# Mean nearest-neighbour distance, formation energy and density, computed for crystals of space group Cmmm

This table contains 17 crystals of space group Cmmm with their mean nearest-neighbour distance, formation energy and density, calculated with r2SCAN+D3(BJ) in the unnamed code. The mean atomic mass listed for each crystal follows directly from its formula.

```
crystal	mean atomic mass (u)	mean nearest-neighbour distance (Å)	formation energy (eV/atom)	density (g/cm³)
Ga2CdBi2	133.96	2.8540	0.2179	8.515
Ga2CdPb2	133.25	2.8759	0.1977	8.763
Ta2CuRu	131.63	2.7346	-0.1025	14.482
Ga2CdSb2	99.08	2.8367	0.1978	6.897
TiNb	70.39	2.8111	0.0436	6.821
BaSrHf2O6	67.79	2.2117	-3.6833	7.978
InAuF4	64.63	2.1280	-1.8594	6.408
GaAuF4	57.11	1.9695	-1.9565	6.497
ScAuF4	52.99	2.0741	-2.8145	5.451
AlAuF4	49.99	1.8989	-2.5721	6.005
TiV	49.40	2.6696	0.1409	5.579
WSiO4	45.99	1.8039	-2.4160	8.236
BaCaZr2O6	45.59	2.1977	-3.5648	5.397
Sr2Cu3O5	44.59	2.0408	-1.6961	5.719
ZrGeO4	37.98	1.9310	-2.6954	5.711
TiGeO4	30.75	1.9020	-2.5959	5.204
ZrSiO4	30.55	1.8435	-3.1151	4.963
```

A higher mean atomic mass mostly goes with a higher density. InAuF4 departs from the tendency relative to WSiO4: mean atomic mass 64.63 u against 45.99 u, density 6.408 g/cm³ against 8.236 g/cm³. Its density is thus lower although its mean atomic mass is higher. Although InAuF4 has heavier atoms, its volume per atom of 16.75 Å³, compared with 9.27 Å³ for WSiO4, makes it the less dense of the two. Another case: ScAuF4 has a higher mean atomic mass than Sr2Cu3O5 (52.99 u vs. 44.59 u), while the density of ScAuF4 (5.451 g/cm³) is lower than that of Sr2Cu3O5 (5.719 g/cm³). ScAuF4 is less dense than Sr2Cu3O5 even though its atoms are heavier. The reason is that they take up more room: 16.14 Å³ per atom against 12.95 Å³. The highest density in the table is that of Ta2CuRu (14.482 g/cm³), the lowest that of ZrSiO4 (4.963 g/cm³). Density neither rises nor falls consistently down the group in the series AlAuF4 6.005 g/cm³, GaAuF4 6.497 g/cm³, InAuF4 6.408 g/cm³.